**Band gap and mean nearest-neighbour distance for a set of crystals of three elements**

The following values of band gap and mean nearest-neighbour distance were calculated for 11 crystals of three elements with SCAN, using GPAW. The mean atomic mass is not a calculated result but follows from the formula.

| crystal | band gap (eV) | mean atomic mass (u) | mean nearest-neighbour distance (Å) |
|---|---|---|---|
| SiSn3O8 (R-3) | 2.14 | 43 | 1.90 |
| Cs2SiF6 (Fm-3m) | 8.03 | 45 | 2.03 |
| GaAlN2 (P4/mmm) | 1.61 | 31 | 2.07 |
| HfSnO3 (cubic perovskite) | 2.12 | 69 | 2.23 |
| AgGaS2 (I-42d) | 1.40 | 60 | 2.36 |
| Ga3InAs4 (P-43m) | 0.41 | 78 | 2.49 |
| Zn2TeSe (P3m1) | 0.95 | 84 | 2.49 |
| Ni2CuSn (F-43m) | 0.00 | 75 | 2.56 |
| Al4CuMo (I4/mmm) | 0.00 | 45 | 2.57 |
| LiAg2Ge (Heusler) | 0.00 | 74 | 2.74 |
| CsCdBr3 (cubic perovskite) | 1.34 | 97 | 2.99 |

Crystals with a larger mean nearest-neighbour distance tend to have a smaller band gap. The tendency does not hold for CsCdBr3 and Ni2CuSn. The mean nearest-neighbour distance of CsCdBr3 is larger, 2.99 Å against 2.56 Å, but its band gap, 1.34 eV, is larger than that of Ni2CuSn, 0.00 eV. The mean nearest-neighbour distance of Cs2SiF6 (2.03 Å) is close to that of GaAlN2 (2.07 Å), whereas the band gap differs markedly, at 8.03 eV and 1.61 eV. The mean nearest-neighbour distance ranges from 1.90 Å for SiSn3O8 to 2.99 Å for CsCdBr3.